### Computed values of surface energy and mean nearest-neighbour distance in films that contain antimony

The table lists surface energy and mean nearest-neighbour distance for 8 films that contain antimony. All values were calculated with PET-OMat-S+D3(BJ) in UPET 0.3.1.

| crystal | crystal structure | film | surface energy (J/m²) | mean nearest-neighbour distance (Å) |
|---|---|---|---|---|
| BaCdSbF(100) | P4/nmm | 9.3 Å | 0.7 | 2.722 |
| Al2SbAs(11-20) | R3m | 6.3 Å | 0.8 | 2.505 |
| AlGa4Sb5(11-20) | R3m | 6.6 Å | 0.7 | 2.664 |
| GaInSbAs(11-20) | R3m | 10.8 Å | 0.7 | 2.553 |
| BaSbBr(010) | Fdd2 | 10.2 Å | 0.4 | 3.004 |
| In5SbP4(11-20) | R3m | 6.4 Å | 0.7 | 2.579 |
| NaSbTe2(11-20) | R-3m | 6.5 Å | 0.6 | 3.054 |
| GaSb(110) | zinc blende | 6.6 Å | 0.7 | 2.665 |

The largest mean nearest-neighbour distance in the table is that of NaSbTe2(11-20), 3.054 Å. The smallest is that of Al2SbAs(11-20), 2.505 Å. Crystals with a larger mean nearest-neighbour distance mostly have a lower surface energy. NaSbTe2(11-20) and BaSbBr(010) are an example of an exception. Although the mean nearest-neighbour distance of NaSbTe2(11-20) is larger, at 3.054 Å against 3.004 Å, its surface energy is higher, at 0.6 J/m² against 0.4 J/m².